Point defects in crystals that contain phosphorus: distance to the site's neighbours and change in volume per atom

This table contains calculated values of distance to the site's neighbours and change in volume per atom for 10 point defects in crystals that contain phosphorus. The calculations used MACE-MPA-0 and were carried out in MACE.

```json
[
  {"crystal": "Ga4AsP3", "crystal structure": "P3m1", "defect": "Ge-doped, cell of 32 atoms", "mean distance to neighbours (Å)": 2.41, "change in volume (%)": 0.189},
  {"crystal": "NaPN2", "crystal structure": "I-42d", "defect": "Si-doped, cell of 32 atoms", "mean distance to neighbours (Å)": 1.73, "change in volume (%)": 2.097},
  {"crystal": "AlInP2", "crystal structure": "Cm", "defect": "16.7% Zn", "mean distance to neighbours (Å)": 2.44, "change in volume (%)": -2.019},
  {"crystal": "GaIn2As2P", "crystal structure": "Imm2", "defect": "Cd-doped, cell of 30 atoms", "mean distance to neighbours (Å)": 2.65, "change in volume (%)": -0.054},
  {"crystal": "MgGeP2", "crystal structure": "I-42d", "defect": "Ag-doped, cell of 40 atoms", "mean distance to neighbours (Å)": 2.51, "change in volume (%)": -0.262},
  {"crystal": "GeSnP4O14", "crystal structure": "P1", "defect": "12.5% Si", "mean distance to neighbours (Å)": 1.63, "change in volume (%)": 0.978},
  {"crystal": "CuPN2", "crystal structure": "I-42d", "defect": "Ga-doped, cell of 32 atoms", "mean distance to neighbours (Å)": 1.89, "change in volume (%)": 1.451},
  {"crystal": "GaBP2", "crystal structure": "R3m", "defect": "Sn-doped, +1.6% biaxial strain in the (0001) plane, cell of 28 atoms", "mean distance to neighbours (Å)": 2.43, "change in volume (%)": 0.903},
  {"crystal": "CdSnP2", "crystal structure": "R3m", "defect": "25% Te", "mean distance to neighbours (Å)": 2.89, "change in volume (%)": 11.658},
  {"crystal": "In4As2PN", "crystal structure": "Cm", "defect": "O-doped, cell of 32 atoms", "mean distance to neighbours (Å)": 2.57, "change in volume (%)": 2.083}
]
```

The largest value of change in volume per atom is found for CdSnP2 with 25% Te, the smallest for AlInP2 with 16.7% Zn. The two values are 11.658 % and −2.019 %. No clear relation between distance to the site's neighbours and change in volume per atom is seen in this table.